### Calculated values of Fermi velocity and lattice parameter c for crystals of space group P4/mmm that contain nitrogen

This table gives the Fermi velocity and lattice parameter c of 12 crystals of space group P4/mmm that contain nitrogen. All values were calculated with revTPSS using VASP.

| crystal | mean Fermi velocity (×10⁵ m/s) | c (Å) |
|---|---|---|
| ZrNbN2 | 8.37 | 4.493 |
| MoSiN2 | 5.97 | 4.330 |
| ZrTiN2 | 7.22 | 4.425 |
| ZrTiCN | 6.27 | 4.435 |
| NbVN2 | 4.52 | 4.306 |
| ZrHfN2 | 10.05 | 4.544 |
| TaNbN2 | 8.53 | 4.425 |
| NbRuN2 | 4.38 | 4.316 |
| HfMoN2 | 5.11 | 4.440 |
| Hf2CN | 9.13 | 4.564 |
| TiMoN2 | 5.36 | 4.294 |
| ZrGeN2 | 7.06 | 4.625 |

Crystals with a larger lattice parameter c tend to have a higher Fermi velocity as well, although the trend is not without exceptions. For ZrGeN2 and TaNbN2, the trend is reversed: ZrGeN2 has the larger lattice parameter c of the two (4.625 Å and 4.425 Å), but the Fermi velocity of ZrGeN2 (7.06 ×10⁵ m/s) is lower than that of TaNbN2 (8.53 ×10⁵ m/s).